**Crystals that contain antimony: band gap, mean nearest-neighbour distance and density**

For 10 crystals that contain antimony, the band gap, mean nearest-neighbour distance and density were calculated with PBEsol using GPAW, and the results are given below. The mean atomic mass is taken from the formula, so it is not an output of the calculations.

```
crystal      structure  mean atomic mass (u)  band gap (eV)  mean nearest-neighbour distance (Å)  density (g/cm³)
LaAuSb2         P4/nmm                 144.8          0.000                                3.010             9.51
CuPdSb2          P-3m1                 103.4          0.000                                2.674             8.76
Pb2SbAs3O12       P312                  52.9          1.942                                1.946             6.64
Ga2InBiSb2        P3m1                 117.8          0.000                                2.685             6.22
SrSn2Sb2         P-3m1                 113.7          0.000                                3.050             5.85
Sn2SbI            P3m1                 121.5          0.000                                3.046             5.43
FeSbO2F2          C2/c                  41.3          0.561                                1.965             5.28
K2CuSbCl6        Fm-3m                  47.6          0.533                                2.685             3.04
Li9Sb2As          Cmcm                  31.7          0.456                                2.606             2.89
K2NaSbCl6        Fm-3m                  43.6          2.962                                2.844             2.45
```

Crystals with a higher mean atomic mass mostly have a smaller band gap. The tendency does not hold for Pb2SbAs3O12 and Li9Sb2As. Although the mean atomic mass of Pb2SbAs3O12 is higher (52.9 u against 31.7 u), its band gap is larger (1.942 eV against 0.456 eV). PBEsol usually gives band gaps that are smaller than the measured values.